Calculations with MACE-MPA-0 in MACE give the mean nearest-neighbour distance, elastic constant C11, density and formation energy of the 13 crystals that contain carbon shown in the table.

| crystal | structure | mean nearest-neighbour distance (Å) | C11 (GPa) | density (g/cm³) | formation energy (eV/atom) |
|---|---|---|---|---|---|
| MoC | P6_3mc | 2.016 | 193.42 | 7.58 | 0.330 |
| CrMoC2 | P4/mmm | 2.111 | 503.25 | 7.57 | 0.175 |
| Co10B4TeC | I422 | 2.039 | 325.53 | 8.62 | -0.070 |
| HfW4C5 | P-6m2 | 2.197 | 699.16 | 15.14 | -0.131 |
| Si7GeC8 | P3m1 | 1.908 | 438.38 | 3.51 | -0.183 |
| Ti6ZnAlC2 | P4/mmm | 2.238 | 261.10 | 4.74 | -0.557 |
| HfTa2MoC4 | R3m | 2.229 | 600.83 | 12.62 | -0.569 |
| Hf6AlSiC4 | P-6m2 | 2.373 | 351.74 | 10.88 | -0.869 |
| HfTaC2 | P4/mmm | 2.271 | 633.76 | 13.50 | -0.871 |
| HfV4CN4 | R3m | 2.084 | 371.34 | 7.95 | -1.057 |
| Hf3MoC2N2 | P4mm | 2.186 | 501.16 | 12.10 | -1.090 |
| Hf3VCN3 | I4mm | 2.222 | 524.87 | 11.77 | -1.446 |
| MgAg2C2O6 | R-3 | 1.575 | 128.94 | 4.65 | -1.463 |

In most cases the elastic constant C11 is higher where the density is higher. The tendency does not hold for MoC and Si7GeC8: the density of MoC is higher (7.58 g/cm³ against 3.51 g/cm³), while its elastic constant C11 is lower (193.42 GPa against 438.38 GPa). A second deviation occurs between Hf6AlSiC4 and CrMoC2, where the higher density belongs to Hf6AlSiC4 (10.88 g/cm³ against 7.57 g/cm³) but the elastic constant C11 of Hf6AlSiC4, 351.74 GPa, is lower than that of CrMoC2, 503.25 GPa. HfW4C5 has the highest elastic constant C11 in the table, at 699.16 GPa, and MgAg2C2O6 the lowest, at 128.94 GPa.

The calculations do not establish whether all of these crystals can be made, and some of them exist only on paper.